## Results for crystals of space group Cm: mean nearest-neighbour distance and longitudinal speed of sound

Below, the mean nearest-neighbour distance and longitudinal speed of sound are listed for 17 crystals of space group Cm. These values were obtained from calculations with PET-OMat-S+D3(BJ) in UPET 0.3.1.

```
crystal          mean nearest-neighbour distance (Å)  longitudinal speed of sound (km/s)
B2PN                                            1.60                                10.6
ScAlInN3                                        1.99                                 7.0
Zn4Be2Cd3Hg3S12                                 2.32                                 4.3
Al6SbAs3P2                                      2.42                                 6.0
Al3SbAsP                                        2.44                                 5.7
Al2GaInSbAsP2                                   2.46                                 4.8
Na4SeS5                                         2.46                                 4.2
Al2In4As3P3                                     2.47                                 4.8
AlGaInAs3                                       2.49                                 4.7
In4BSb3As2                                      2.49                                 3.9
Ga2In4As3P3                                     2.49                                 4.5
ZnHgSe2                                         2.51                                 3.4
TaNb2P3                                         2.51                                 6.7
Cd5HgSeS5                                       2.55                                 3.8
Cd4TeSeS2                                       2.60                                 3.6
GaIn4Sb3As2                                     2.64                                 3.7
Al5Ga3Sb8                                       2.66                                 4.4
```

A tendency can be seen for the mean nearest-neighbour distance to be smaller where the longitudinal speed of sound is higher. This does not hold for TaNb2P3 and Zn4Be2Cd3Hg3S12. The longitudinal speed of sound of TaNb2P3 is higher (6.7 km/s against 4.3 km/s), but its mean nearest-neighbour distance is larger, at 2.51 Å against 2.32 Å. Al5Ga3Sb8 and ZnHgSe2 also depart from the tendency. Of the two, the higher longitudinal speed of sound belongs to Al5Ga3Sb8 (4.4 km/s versus 3.4 km/s), whereas the mean nearest-neighbour distance of Al5Ga3Sb8, 2.66 Å, is larger than the 2.51 Å of ZnHgSe2. The mean longitudinal speed of sound is 6.2 km/s among the 7 crystals that contain phosphorus and 4.3 km/s among the others. The highest longitudinal speed of sound in the table is found for B2PN (10.6 km/s), and the lowest for ZnHgSe2 (3.4 km/s).

It cannot be concluded from these calculations that all of the crystals can be made. Some of them have so far existed only on paper.